## Young's modulus and elastic constant C11 of crystals that contain caesium from calculation

For 11 crystals that contain caesium I calculated the Young's modulus and elastic constant C11 with PBEsol, running the calculations in VASP. The results are in the table that follows.

```
crystal            structure  Young's modulus (GPa)  C11 (GPa)
CsSbO3      cubic perovskite                    225     246.34
CsLuF4                  R-3m                     71      92.84
CsSnF3      cubic perovskite                     48      90.69
Cs2GaAgF6              Fm-3m                     39      65.25
Cs2Pb2O3                R-3m                     35      60.83
CsH                CsCl type                     28      45.05
CsSnI3      cubic perovskite                     22      44.95
CsLuCl4                 R-3m                     23      38.71
CsRbMgSe2              P-4m2                     26      33.10
Cs2Rb2Br2O            I4/mmm                     15      28.11
CsRbZrI6               F-43m                     15      16.46
```

A higher Young's modulus usually goes with a higher elastic constant C11 here. CsRbMgSe2 and CsSnI3 go against this: with 26 GPa against 22 GPa, CsRbMgSe2 has the higher Young's modulus, while its elastic constant C11 (33.10 GPa) is lower than that of CsSnI3 (44.95 GPa). The mean elastic constant C11 is 25.89 GPa for the 3 crystals that contain rubidium and 85.58 GPa for all other crystals here. The elastic constant C11 ranges from 16.46 GPa for CsRbZrI6 to 246.34 GPa for CsSbO3. Calculations of this kind do not show whether all of these crystals can be made, and some of them exist only on paper.